The table below lists maximum shift of a host atom, maximum gap near the Fermi level, outward shift of the neighbours and defect formation energy for 20 point defects in crystals that contain antimony. All values are calculated, using PBEsol in VASP 6.6.1.

| crystal | crystal structure | defect | max. shift of a host atom (Å) | max. gap near the Fermi level (eV) | mean outward shift of neighbours (Å) | defect formation energy (eV) |
|---|---|---|---|---|---|---|
| Ta2NbSbO10 | Cm | O vacancy (site 5 of 8), cell of 27 atoms | 2.478 | 2.28 | -0.002 | 2.057 |
| BiSbO4 | Cmmm | O vacancy (2-fold site), cell of 23 atoms | 0.448 | 1.37 | 0.141 | 2.609 |
| BSbO4 | I-4 | Sb vacancy, cell of 23 atoms | 0.730 | 1.14 | 0.489 | 10.641 |
| Al6SbAs3P2 | Cm | Sb-on-P antisite, cell of 36 atoms | 0.223 | 1.04 | 0.207 | 1.202 |
| Li2BiSbO6 | R3 | Li-on-Bi antisite, cell of 40 atoms | 0.433 | 1.04 | -0.058 | 5.274 |
| Al4Sb3As | I-42m | Sb-on-As antisite, cell of 32 atoms | 0.145 | 0.96 | 0.144 | 0.646 |
| Ca4Sb2O | I4/mmm | Ca vacancy (10-fold site), cell of 34 atoms | 0.340 | 0.94 | 0.340 | 3.954 |
| Al2GaSb2As | Imm2 | Sb-on-As antisite, cell of 30 atoms | 0.154 | 0.58 | 0.146 | 0.495 |
| Li6BiSb | R-3m | Li vacancy (next to 1 Bi, 10 Li and 3 Sb), −0.5% biaxial strain in the (0001) plane, cell of 31 atoms | 0.906 | 0.53 | -0.170 | 1.038 |
| BiSbTeSe2 | – | Se vacancy (next to 1 Bi and 2 Sb), sheet, cell of 19 atoms | 0.136 | 0.51 | -0.036 | 1.366 |
| Sb2TeSeS | – | Te vacancy (6-fold site), sheet, cell of 19 atoms | 0.526 | 0.43 | -0.164 | 1.470 |
| BiSb3Te6 | – | Te vacancy (site 5 of 6), sheet, cell of 19 atoms | 0.244 | 0.42 | -0.086 | 1.214 |
| BiSbTe2Se | – | Se vacancy (next to 2 Bi and 4 Sb), sheet, cell of 19 atoms | 0.199 | 0.40 | -0.119 | 1.925 |
| Al2Ga3Sb3As2 | Imm2 | Sb-on-As antisite, cell of 30 atoms | 0.156 | 0.35 | 0.140 | 0.428 |
| LiSbS2 | I4_1/amd | S vacancy, cell of 31 atoms | 0.419 | 0.32 | 0.029 | 1.572 |
| Ga5Sb2AsP2 | Cm | As-on-Sb antisite (site 1 of 2), cell of 30 atoms | 0.151 | 0.31 | -0.133 | -0.463 |
| TaRuSb | half-Heusler | Ta-on-Sb antisite, cell of 24 atoms | 0.091 | 0.28 | -0.091 | 2.262 |
| InSb3Te6 | – | Te-on-Sb antisite (site 1 of 3), sheet, cell of 20 atoms | 0.090 | 0.25 | 0.022 | 0.772 |
| NbCo2SbS2 | Pmn2_1 | S vacancy (next to 3 Co and 1 Nb), cell of 23 atoms | 0.136 | 0.25 | -0.073 | 2.737 |
| CoSbS | P2_13 | Sb-on-S antisite, cell of 24 atoms | 0.138 | 0.23 | 0.129 | 2.132 |

- There is a rough trend. A larger maximum shift of a host atom mostly comes with a larger maximum gap near the Fermi level.
- It doesn't hold for every pair. The S vacancy in LiSbS2 has a maximum shift of a host atom of 0.419 Å and the Sb-on-As antisite in Al4Sb3As one of 0.145 Å. Still, the maximum gap near the Fermi level of the S vacancy in LiSbS2 (0.32 eV) is smaller than that of the Sb-on-As antisite in Al4Sb3As (0.96 eV).
- The 5 crystals that contain oxygen have a mean maximum shift of a host atom of 0.886 Å. The others average 0.248 Å.